The table lists volume per atom, effective electron mass and effective hole mass for 18 crystals that contain copper, calculated with GFN1-xTB in tblite 0.8.0.

| crystal | volume per atom (Å³) | electron mass (mₑ) | hole mass (mₑ) |
|---|---|---|---|
| CuAg3Br4 (P-43m) | 29.6 | 0.598 | 2.56 |
| Cd2CuAg3I8 (C2) | 36.6 | 0.481 | 0.90 |
| Cu5AuCl6 (R3) | 21.9 | 0.469 | 2.50 |
| CdCuAgI4 (I-4) | 35.4 | 0.430 | 0.84 |
| Cu3AgBr4 (P-43m) | 26.1 | 0.428 | 2.31 |
| CuCl (zinc blende) | 20.9 | 0.406 | 2.41 |
| Cu6BrCl5 (P31m) | 21.4 | 0.389 | 2.61 |
| Cu2BrCl (P3m1) | 22.6 | 0.378 | 3.66 |
| Cd2Cu3AgI8 (C2) | 34.3 | 0.372 | 0.85 |
| CdCu2I4 (I-42m) | 33.4 | 0.333 | 0.86 |
| Cu6Br5Cl (P31m) | 23.9 | 0.332 | 2.37 |
| CuAg3I4 (P-43m) | 34.3 | 0.301 | 0.71 |
| Cu2HgI4 (I-42m) | 33.5 | 0.232 | 1.34 |
| Cu2IBr (Pmc2_1) | 27.2 | 0.229 | 1.51 |
| Cu3I2Br (Cm) | 28.0 | 0.214 | 1.04 |
| Cu3I2Br (Cc) | 28.0 | 0.206 | 1.16 |
| Cu5AgI6 (Pm) | 30.6 | 0.194 | 0.83 |
| CuI (zinc blende) | 29.7 | 0.164 | 0.83 |

Where the effective hole mass is larger, the volume per atom is mostly smaller. The trend does not hold for Cd2CuAg3I8 and Cu5AgI6. With 0.90 mₑ against 0.83 mₑ, the effective hole mass of Cd2CuAg3I8 is larger, while its volume per atom, 36.6 Å³ against 30.6 Å³, is larger. The effective hole mass is larger for CuAg3Br4 (2.56 mₑ) than for Cu3AgBr4 (2.31 mₑ), but the volume per atom is larger for CuAg3Br4 (29.6 Å³) than for Cu3AgBr4 (26.1 Å³), so this pair is another exception. Of the crystals listed, 5 contain chlorine. Their mean volume per atom is 22.1 Å³, compared with 31.3 Å³ for the others.